Values of effective hole mass and minimum direct gap calculated for crystals of three elements

The table lists the effective hole mass and minimum direct gap of 9 crystals of three elements, calculated with AM05 in VASP. Before these calculations, the geometries were relaxed with PBE. The mean atomic mass is independent of the calculations, being determined by the formula.

| crystal | structure | hole mass (mₑ) | mean atomic mass (u) | minimum direct gap (eV) |
|---|---|---|---|---|
| Pb3SeS2 | Imm2 | 0.15 | 127.4 | 0.46 |
| Sc5AlN6 | P31m | 0.37 | 28.0 | 0.67 |
| Cd6SeS5 | P3m1 | 0.36 | 76.1 | 0.70 |
| YAl4N5 | Immm | 0.44 | 26.7 | 1.77 |
| Zr2HfO6 | P-3m1 | 0.71 | 50.8 | 3.64 |
| TiSi2O6 | C222 | 2.13 | 22.2 | 4.10 |
| Rb2BrCl | P4mm | 1.51 | 71.6 | 4.18 |
| K2BrCl | P4mm | 1.27 | 48.4 | 4.26 |
| ScAlO3 | R3c | 1.09 | 24.0 | 4.76 |

Ordered by minimum direct gap, the crystals fall roughly into the same order of effective hole mass. One departure from this trend concerns ScAlO3 and TiSi2O6. Although the minimum direct gap of ScAlO3 is larger (4.76 eV versus 4.10 eV), its effective hole mass is smaller (1.09 mₑ versus 2.13 mₑ). A mean effective hole mass of 1.31 mₑ is found for the 3 crystals that contain oxygen, compared with 0.68 mₑ for all others. TiSi2O6 has the largest effective hole mass in the table, at 2.13 mₑ, and Pb3SeS2 the smallest, at 0.15 mₑ.